## Table of defect formation energy and maximum gap near the Fermi level for zirconium interstitials

This table contains defect formation energy and maximum gap near the Fermi level of 6 zirconium interstitials, computed at the PBE level with VASP 6.6.1.

| crystal | crystal structure | defect | defect formation energy (eV) | max. gap near the Fermi level (eV) |
|---|---|---|---|---|
| Zr2HfTiO8 | I-4 | Zr interstitial, cell of 25 atoms | 2.284 | 2.15 |
| ZrO2 | P2_1/c | Zr interstitial, cell of 25 atoms | 4.203 | 2.52 |
| ZrHfO4 | P-4m2 | Zr interstitial, cell of 25 atoms | 3.743 | 2.08 |
| ZrHf3O8 | Pmm2 | Zr interstitial, cell of 25 atoms | 3.753 | 2.53 |
| ZrTiPb2O6 | I4mm | Zr interstitial, cell of 31 atoms | 1.103 | 0.38 |
| ZrHfTi2O8 | Pmm2 | Zr interstitial, cell of 25 atoms | 1.687 | 2.12 |

Crystals with a larger maximum gap near the Fermi level mostly have a higher defect formation energy as well. Not all crystals follow this pattern. For the Zr interstitial in Zr2HfTiO8, the maximum gap near the Fermi level is 2.15 eV and thus larger than the 2.08 eV of the Zr interstitial in ZrHfO4, while the defect formation energy of the Zr interstitial in Zr2HfTiO8 (2.284 eV) is lower than that of the Zr interstitial in ZrHfO4 (3.743 eV). The crystals the Zr interstitial in ZrHfO4 and the Zr interstitial in ZrHfTi2O8 have nearly the same maximum gap near the Fermi level (2.08 eV and 2.12 eV) but clearly different values of defect formation energy (3.743 eV and 1.687 eV). The maximum gap near the Fermi level is largest for the Zr interstitial in ZrHf3O8 and smallest for the Zr interstitial in ZrTiPb2O6, with values of 2.53 eV and 0.38 eV respectively. The mean maximum gap near the Fermi level is 1.55 eV for the 3 crystals that contain titanium and 2.38 eV for all others.

All defects are taken as neutral. Their energies refer to atoms exchanged with the pure elements.